Crystals that contain yttrium: maximum zone-centre phonon frequency without LO shift, mean nearest-neighbour distance and minimum optical phonon frequency

Below are 9 crystals that contain yttrium. We calculated their maximum zone-centre phonon frequency without LO shift, mean nearest-neighbour distance and minimum optical phonon frequency with SevenNet-0, using SevenNet 0.13.0.

```
crystal	structure	max. phonon at Γ, no LO shift (cm⁻¹)	mean nearest-neighbour distance (Å)	min. optical phonon at Γ (cm⁻¹)
LaY	P3m1	89.45	3.617	26.18
YNiBi	half-Heusler	151.28	2.814	125.42
YPtBi	P4_2/mmc	172.23	2.951	59.09
La2LuYO6	Pm	519.70	2.258	38.62
YGa2InO6	R32	634.40	2.028	-155.50
YTiAl2O6	P-3m1	670.52	1.933	106.75
Ca2YRuO6	C2/m	696.60	2.084	68.93
YSc2Al2N5	Immm	729.20	2.129	-231.35
YScB2N4	Cm	1139.48	1.660	82.47
```

Crystals with a higher maximum zone-centre phonon frequency without LO shift tend to have a smaller mean nearest-neighbour distance. Take YSc2Al2N5 and YGa2InO6. The maximum zone-centre phonon frequency without LO shift of YSc2Al2N5 is higher (729.20 cm⁻¹ vs. 634.40 cm⁻¹), but its mean nearest-neighbour distance is larger (2.129 Å vs. 2.028 Å). This goes against the trend. The maximum zone-centre phonon frequency without LO shift is highest for YScB2N4 (1139.48 cm⁻¹) and lowest for LaY (89.45 cm⁻¹).

A negative number in this table stands for an imaginary frequency. It means the structure is not stable in this form.